## Table of ionisation energy and minimum direct gap for films with (110) faces

For 10 films with (110) faces, ionisation energy and minimum direct gap were calculated with PW91 using Quantum ESPRESSO. The results are listed below. Before the calculations, each structure was relaxed with PBEsol.

```
crystal       crystal structure                    film  ionisation energy (eV)  minimum direct gap (eV)
InP(110)            zinc blende                  10.4 Å                    5.20                     1.14
TlBr(110)             rock salt                  13.9 Å                    5.30                     2.44
InAs(110)           zinc blende                  12.9 Å                    4.87                     0.56
GaN(110)            zinc blende                   9.5 Å                    5.84                     1.70
GaSb(110)           zinc blende                  10.8 Å                    4.51                     0.75
LiCl(110)                     –  7 Å, Li at the surface                    6.83                     5.10
SiGe(110)           zinc blende         5.9 Å, H-capped                    4.77                     1.54
YScN2(110)               P4/mmm                   4.7 Å                    2.81                     0.38
HgS(110)            zinc blende                  10.4 Å                    5.53                     0.50
LiAgCl2(110)                  –  7 Å, Ag at the surface                    6.07                     2.39
```

Of all entries, LiCl(110) shows the largest minimum direct gap and YScN2(110) the smallest: 5.10 eV against 0.38 eV. Crystals with a larger minimum direct gap mostly have a higher ionisation energy as well. An exception: SiGe(110) has a minimum direct gap of 1.54 eV against 0.50 eV for HgS(110), so the larger value, but an ionisation energy of 4.77 eV against 5.53 eV, which is lower.